Crystals of space group I4/mmm: net spin moment per atom, density of states near the Fermi level and degree of spin polarisation near the Fermi level

The table lists the net spin moment per atom, density of states near the Fermi level and degree of spin polarisation near the Fermi level of 11 crystals of space group I4/mmm, calculated with PBEsol in VASP. Mean atomic masses are taken from the formula and were not calculated.

<table>
<tr><th>crystal</th><th>net moment per atom (μB)</th><th>mean atomic mass (u)</th><th>DOS within 0.2 eV of the Fermi level (states/eV per atom)</th><th>degree of spin polarisation (%)</th></tr>
<tr><td>GdFe2Si2</td><td>1.40</td><td>65.0</td><td>0.925</td><td>1.9</td></tr>
<tr><td>MnNi3</td><td>1.10</td><td>57.8</td><td>1.322</td><td>11.2</td></tr>
<tr><td>Al3Fe4</td><td>1.07</td><td>43.5</td><td>0.678</td><td>21.2</td></tr>
<tr><td>GdC2</td><td>2.30</td><td>60.4</td><td>0.337</td><td>29.7</td></tr>
<tr><td>GdFe2Ge2</td><td>1.29</td><td>82.8</td><td>0.996</td><td>33.1</td></tr>
<tr><td>Co4Rh</td><td>1.42</td><td>67.7</td><td>1.321</td><td>41.0</td></tr>
<tr><td>Ba2Co2S2OF2</td><td>0.61</td><td>56.7</td><td>0.505</td><td>42.7</td></tr>
<tr><td>DyCo2Si2</td><td>0.98</td><td>67.3</td><td>1.436</td><td>58.2</td></tr>
<tr><td>DyFe2Si2</td><td>1.06</td><td>66.1</td><td>1.614</td><td>63.0</td></tr>
<tr><td>Ce2AuO4</td><td>0.24</td><td>77.3</td><td>1.399</td><td>89.8</td></tr>
<tr><td>Nd2TeO2</td><td>1.20</td><td>89.6</td><td>2.656</td><td>100.0</td></tr>
</table>

The density of states near the Fermi level ranges from 0.337 states/eV per atom for GdC2 to 2.656 states/eV per atom for Nd2TeO2. Crystals with a higher degree of spin polarisation near the Fermi level mostly have a higher density of states near the Fermi level. Ba2Co2S2OF2 runs against this: its degree of spin polarisation near the Fermi level is higher than that of MnNi3 (42.7 % against 11.2 %), but its density of states near the Fermi level is lower (0.505 states/eV per atom against 1.322 states/eV per atom). GdC2 and GdFe2Si2 also deviate. The degree of spin polarisation near the Fermi level of GdC2 is higher (29.7 % against 1.9 %), but its density of states near the Fermi level, 0.337 states/eV per atom, is lower than the 0.925 states/eV per atom of GdFe2Si2. Mean density of states near the Fermi level: 0.753 states/eV per atom for the 3 crystals that contain gadolinium, 1.366 states/eV per atom for the rest.